This brief covers 8 point defects in crystals that contain cobalt. Their density of states near the Fermi level and maximum atomic spin moment were calculated with PBEsol, run in the unnamed code.

<table>
<tr><th>crystal</th><th>crystal structure</th><th>defect</th><th>DOS within 0.4 eV of the Fermi level (states/eV per atom)</th><th>max. spin moment of an atom (μB)</th></tr>
<tr><td>Mn2Fe2CoNi11</td><td>Pmmm</td><td>Cu-doped, cell of 32 atoms</td><td>1.046</td><td>3.04</td></tr>
<tr><td>FeCo</td><td>CsCl type</td><td>6.25% Sc</td><td>0.862</td><td>2.72</td></tr>
<tr><td>CoRu</td><td>P3m1</td><td>6.25% Fe</td><td>1.149</td><td>1.81</td></tr>
<tr><td>TaAlCo2</td><td>Heusler</td><td>close pair of Ir dopants, cell of 32 atoms</td><td>0.632</td><td>1.09</td></tr>
<tr><td>TiCo</td><td>CsCl type</td><td>Fe-doped, cell of 32 atoms</td><td>1.073</td><td>0.92</td></tr>
<tr><td>CoPtO2</td><td>R-3m</td><td>14.3% Ni</td><td>0.312</td><td>0.86</td></tr>
<tr><td>TaCo2</td><td>cubic Laves</td><td>Hf-doped, cell of 24 atoms</td><td>1.365</td><td>0.37</td></tr>
<tr><td>Co3W</td><td>P6_3/mmc</td><td>Pd-doped, cell of 24 atoms</td><td>0.824</td><td>0.34</td></tr>
</table>

The maximum atomic spin moment does not follow the density of states near the Fermi level in any clear way here. The density of states near the Fermi level of Hf-doped TaCo2 is the highest in the table, at 1.365 states/eV per atom, and that of CoPtO2 with 14.3% Ni the lowest, at 0.312 states/eV per atom.